For each of 13 crystals of space group I-42m, the mean nearest-neighbour distance and elastic constant C11 were calculated using MACE-MPA-0 as implemented in MACE 0.3.16, and the results are collected in the following table.

| crystal | mean nearest-neighbour distance (Å) | C11 (GPa) |
|---|---|---|
| ZrHf2NbO8 | 2.0238 | 406 |
| Zr3TiSe8 | 2.5975 | 101 |
| In2CdGeP4 | 2.4466 | 89 |
| NiSn3P4 | 2.3258 | 86 |
| Cu2ZnSnS4 | 2.3414 | 86 |
| In4SbP3 | 2.6190 | 80 |
| In2CdGeAs4 | 2.5602 | 71 |
| GaInAg2S4 | 2.4103 | 66 |
| In2CdGeSb4 | 2.7508 | 58 |
| Al2CuAgTe4 | 2.6446 | 56 |
| HfSn3Se8 | 2.6772 | 56 |
| In2CdGeBi4 | 2.8496 | 40 |
| CaIn2Se4 | 2.6743 | 36 |

Crystals with a higher elastic constant C11 generally have a smaller mean nearest-neighbour distance, although the trend is not without exceptions. The trend does not hold for Zr3TiSe8 and GaInAg2S4. The elastic constant C11 is higher for Zr3TiSe8 (101 GPa) than for GaInAg2S4 (66 GPa), but the mean nearest-neighbour distance of Zr3TiSe8, 2.5975 Å, is larger than the 2.4103 Å of GaInAg2S4.